For 20 crystals of space group Pmc2_1 that contain germanium we calculated the density, lattice parameter a and lattice parameter b with MACE-MPA-0 in MACE. The values are set out in the following table. The mean atomic mass column comes from the formula alone and involves no calculation.

| crystal | mean atomic mass (u) | density (g/cm³) | a (Å) | b (Å) |
|---|---|---|---|---|
| ZrGeO4 | 38 | 5.217 | 3.173 | 5.24 |
| Ti2SiGe | 49 | 5.306 | 3.676 | 5.04 |
| ScNbSiGe | 60 | 5.811 | 3.746 | 5.18 |
| CdCuGeO4 | 45 | 6.428 | 2.934 | 5.65 |
| HgGeH2O4 | 42 | 6.862 | 3.078 | 4.94 |
| Ni2SiGe | 55 | 7.037 | 3.391 | 5.77 |
| NiPdSiGe | 66 | 7.785 | 3.357 | 6.15 |
| CoNiGe2 | 66 | 8.097 | 3.394 | 5.90 |
| YTaSiGe | 93 | 8.298 | 3.793 | 5.45 |
| Pd2SiGe | 78 | 8.386 | 3.425 | 6.38 |
| NiPdGe2 | 78 | 8.555 | 3.508 | 6.13 |
| Ru2SiGe | 76 | 8.714 | 3.033 | 6.47 |
| NiIrSiGe | 88 | 10.362 | 3.407 | 5.97 |
| CoPtSiGe | 89 | 10.387 | 3.430 | 6.11 |
| PdPtSiGe | 101 | 10.581 | 3.585 | 6.24 |
| PtRuSiGe | 99 | 10.810 | 3.366 | 6.31 |
| NiPtGe2 | 100 | 10.828 | 3.614 | 6.09 |
| PdPtGe2 | 112 | 11.146 | 3.703 | 6.27 |
| PtIrSiGe | 122 | 13.059 | 3.644 | 6.09 |
| PtIrGe2 | 133 | 13.563 | 3.720 | 6.20 |

Of the crystals listed, Ru2SiGe has the largest lattice parameter b (6.47 Å) and HgGeH2O4 the smallest (4.94 Å). There is a general tendency for the lattice parameter b to be larger where the density is higher. Compare PtIrSiGe with Pd2SiGe: density 13.059 g/cm³ against 8.386 g/cm³, lattice parameter b 6.09 Å against 6.38 Å. Here the higher density comes with a smaller lattice parameter b, contrary to the tendency. For the 3 entries that contain oxygen, the mean lattice parameter b is 5.28 Å. The remaining entries have a mean of 5.99 Å.